The values of defect formation energy, maximum gap near the Fermi level and maximum shift of a host atom in this table are calculated, not measured. They come from PBEsol runs in GPAW for 10 aluminium interstitials.

```
crystal   crystal structure                                                                       defect  defect formation energy (eV)  max. gap near the Fermi level (eV)  max. shift of a host atom (Å)
AlF3                   R-3c                                            Al interstitial, cell of 33 atoms                        20.941                               3.925                            0.3
AlGaF6               P4/mmm                                            Al interstitial, cell of 33 atoms                         3.698                               3.483                            0.2
Al2S3                  R-3c                                            Al interstitial, cell of 31 atoms                         3.012                               1.134                            0.4
AlAs               wurtzite                                            Al interstitial, cell of 49 atoms                         3.627                               0.939                            0.1
GaAlAs2                P3m1  Al interstitial, −0.8% biaxial strain in the (0001) plane, cell of 37 atoms                         1.942                               0.821                            2.5
Al4GaAs5               Imm2                                            Al interstitial, cell of 31 atoms                         3.056                               0.513                            0.4
AlGaSbAs                R3m                                            Al interstitial, cell of 29 atoms                         1.972                               0.489                            2.4
Al3AsP2                C222                                            Al interstitial, cell of 25 atoms                         3.159                               0.461                            0.2
Al2GaAs3               Imm2                                            Al interstitial, cell of 31 atoms                         3.040                               0.386                            0.3
AlCuSe2               I-42d                                            Al interstitial, cell of 33 atoms                         2.814                               0.375                            2.3
```

The maximum shift of a host atom is largest for the Al interstitial in GaAlAs2, with 2.5 Å. It is smallest for the Al interstitial in AlAs, with 0.1 Å. A larger maximum shift of a host atom usually goes with a lower defect formation energy here. This is a tendency, not a strict rule. The Al interstitial in AlF3 and the Al interstitial in AlAs do not fit the tendency. The maximum shift of a host atom is 0.3 Å for the Al interstitial in AlF3 and 0.1 Å for the Al interstitial in AlAs. The defect formation energy is 20.941 eV for the Al interstitial in AlF3 and 3.627 eV for the Al interstitial in AlAs, so the defect formation energy of the Al interstitial in AlF3 is higher.